# Effective hole mass, band gap and effective electron mass of crystals that contain caesium, calculated values

We report the effective hole mass, band gap and effective electron mass of 7 crystals that contain caesium. Each value was calculated with revTPSS, as implemented in VASP 6.6.1. Prior to these calculations, the structures were relaxed with PBE.

| crystal | structure | hole mass (mₑ) | band gap (eV) | electron mass (mₑ) |
|---|---|---|---|---|
| CsRbKScH6 | F-43m | 1.40 | 3.410 | 0.826 |
| Cs2KScH6 | Fm-3m | 1.24 | 3.353 | 0.809 |
| Cs2Se3 | Cmc2_1 | 2.73 | 0.935 | 0.544 |
| Cs4TeSe5 | Cm | 2.40 | 0.929 | 0.531 |
| Cs2TeSe2 | Cmc2_1 | 1.71 | 0.938 | 0.498 |
| Cs2Te3 | Cmc2_1 | 1.13 | 0.632 | 0.440 |
| Cs4Te5Se | Cm | 1.98 | 0.603 | 0.422 |

Where the band gap is larger, the effective electron mass is usually larger too. The trend does not hold for Cs2TeSe2 and Cs2Se3. Although the band gap of Cs2TeSe2 is larger (0.938 eV compared with 0.935 eV), its effective electron mass is smaller, at 0.498 mₑ against 0.544 mₑ.

Values of the band gap lie between 0.603 eV, for Cs4Te5Se, and 3.410 eV, for CsRbKScH6. For the 4 crystals that contain tellurium, the mean band gap is 0.775 eV. The remaining crystals average 2.566 eV.